**Band gaps in crystals that contain zinc**

Below you find the band gaps of 7 crystals that contain zinc. None of these values were measured. They were calculated with SCAN in VASP. The crystal structures were relaxed before these calculations. This was done with another method, PBEsol. The mean atomic mass is not a calculated result. It follows directly from the chemical formula.

| crystal | band gap (eV) | mean atomic mass (u) |
|---|---|---|
| Zn3HgTe4 (P-43m) | 0.882 | 113.4 |
| ZnCdCu2Ag2 (Imm2) | 0.000 | 86.8 |
| YZn2 (cubic Laves) | 0.000 | 73.2 |
| ZnCd4SeS4 (Cm) | 1.458 | 72.2 |
| CdZnS2 (P-4m2) | 1.946 | 60.5 |
| ZnSnO3 (C2/m) | 1.855 | 46.4 |
| MgZnO2 (Pmn2_1) | 2.303 | 30.4 |

The mean atomic mass and the band gap tend to move in opposite directions. Where the mean atomic mass is higher, the band gap is usually smaller. A few crystals may not follow this. Be careful with this trend. For Zn3HgTe4, the mean atomic mass is 113.4 u and the band gap is 0.882 eV. For YZn2, the mean atomic mass is 73.2 u and the band gap is 0.000 eV. Here the higher mean atomic mass comes with a band gap that is larger.